# Calculated mean nearest-neighbour distance, elastic constant C33 and elastic constant C12 of crystals that contain aluminium

Each of the 19 crystals that contain aluminium in the table was calculated with EAM in LAMMPS, and the columns give the resulting mean nearest-neighbour distance, elastic constant C33 and elastic constant C12.

```
crystal       structure  mean nearest-neighbour distance (Å)  C33 (GPa)  C12 (GPa)
AlCoAg             P3m1                                 2.68        213        103
TiAl2Cu             R3m                                 2.74        135         68
AlFeCo2          P4/mmm                                 2.47        166        131
Ti2AlCu          P4/mmm                                 2.77         95         55
Al2CuPt           P-3m1                                 2.55         81         89
AlNi               R-3m                                 2.51        275        108
AlPd7            I4/mmm                                 2.75        203        151
AlCo4Ni2Pt         R-3m                                 2.47        322        145
Al3CuAg            P3m1                                 2.61        120         94
AlCu2Pt             R3m                                 2.52        257        113
AlCu8            I4/mmm                                 2.55        175         71
Al5Ag3           P4/mmm                                 2.86        123         90
Al2Ni5Pt           R-3m                                 2.49        258        110
AlAg8            I4/mmm                                 2.88        122         60
TaAl10W            P312                                 2.85        106         71
Zr3Al3NiCu2       P-62m                                 2.60        146        101
Al4CoNi2Pt       I4/mmm                                 2.60        175        112
Al3CoNi             R3m                                 2.49        181        111
Ti2TaAl11Ni2       P4mm                                 2.78         72         83
```

The highest elastic constant C12 in the table belongs to AlPd7 (151 GPa), the lowest to Ti2AlCu (55 GPa). Crystals with a higher elastic constant C33 mostly have a higher elastic constant C12 as well, though not without exception. The tendency does not hold for AlCoAg and AlFeCo2. With 213 GPa against 166 GPa, AlCoAg leads in elastic constant C33, while its elastic constant C12 of 103 GPa is lower than the 131 GPa of AlFeCo2. The mean elastic constant C12 is 69 GPa among the 3 crystals that contain titanium and 104 GPa among the others.